The table lists the outward shift of the neighbours and maximum shift of a host atom of 11 silicon vacancies, calculated with MACE-MPA-0 in MACE 0.3.16.

\begin{tabular}{lrrrr}
\hline
crystal & crystal structure & defect & mean outward shift of neighbours (Å) & max. shift of a host atom (Å) \\
\hline
Ta3Ni2Si & Fd-3m & Si vacancy, cell of 23 atoms & -0.04 & 0.043 \\
Co3NiSi8 & Pm-3m & Si vacancy, cell of 23 atoms & 0.04 & 0.064 \\
W3MoSi8 & P2/m & Si vacancy (site 1 of 4), cell of 23 atoms & -0.02 & 0.100 \\
Si5CN8 & I-4 & Si vacancy (site 2 of 2), cell of 55 atoms & 0.04 & 0.119 \\
OsSi & R3 & Si vacancy (4-fold site), +1\% biaxial strain in the (111) plane, cell of 31 atoms & 0.01 & 0.153 \\
Si4Ge & R3m & Si vacancy (site 3 of 8), cell of 29 atoms & -0.31 & 0.318 \\
SnSiO4 & Cmmm & Si vacancy, cell of 23 atoms & 0.20 & 0.345 \\
Si11Ge & P3m1 & Si vacancy (site 9 of 11), cell of 35 atoms & -0.24 & 0.375 \\
Si5Ge6Sn & Pm & Si vacancy (site 5 of 5), cell of 23 atoms & -0.24 & 0.406 \\
Si3GeO8 & C2 & Si vacancy (site 2 of 2), cell of 23 atoms & 0.02 & 0.426 \\
Si2C & Imm2 & Si vacancy (next to 2 C), cell of 29 atoms & 0.54 & 0.554 \\
\hline
\end{tabular}

The largest maximum shift of a host atom belongs to the Si vacancy in Si2C and the smallest maximum shift of a host atom to the Si vacancy in Ta3Ni2Si. Sorting by outward shift of the neighbours does not bring the maximum shift of a host atom into any clear order. Splitting the table, the 4 crystals that contain germanium give a mean maximum shift of a host atom of 0.381 Å, and the rest give 0.197 Å.